This table gathers calculated maximum zone-centre phonon frequency without LO shift, elastic constant C13, bulk modulus and elastic constant C11 for 8 crystals that contain vanadium. The calculations were done in SevenNet with SevenNet-0.

```
crystal,structure,"max. phonon at Γ, no LO shift (cm⁻¹)",C13 (GPa),bulk modulus (GPa),C11 (GPa)
K2TaVS6,P4/mmm,350.63,40.01,66.51,126.0
VMnFe4,P6_3mc,403.77,98.60,155.86,263.3
ZrVIrSi2,I-4m2,496.88,151.33,176.46,193.9
TaNb2VN4,P4/mmm,476.93,224.08,200.79,430.6
ZrTiVN3,I4mm,481.48,135.89,251.74,419.5
Hf3V2N5,R-3m,564.08,198.71,257.05,346.7
VMo2N3,P-6m2,443.73,172.78,303.77,431.6
VCr2N3,P-6m2,682.61,235.37,358.22,449.5
```

Of the crystals in the table, VCr2N3 has the highest maximum zone-centre phonon frequency without LO shift, at 682.61 cm⁻¹, and K2TaVS6 has the lowest maximum zone-centre phonon frequency without LO shift, at 350.63 cm⁻¹. On the whole, the elastic constant C13 goes up with the maximum zone-centre phonon frequency without LO shift: where the maximum zone-centre phonon frequency without LO shift is higher, the elastic constant C13 tends to be higher too. ZrVIrSi2 and TaNb2VN4 go against this. Although ZrVIrSi2 has the higher maximum zone-centre phonon frequency without LO shift of the two, 496.88 cm⁻¹ against 476.93 cm⁻¹, its elastic constant C13 is lower, 151.33 GPa against 224.08 GPa.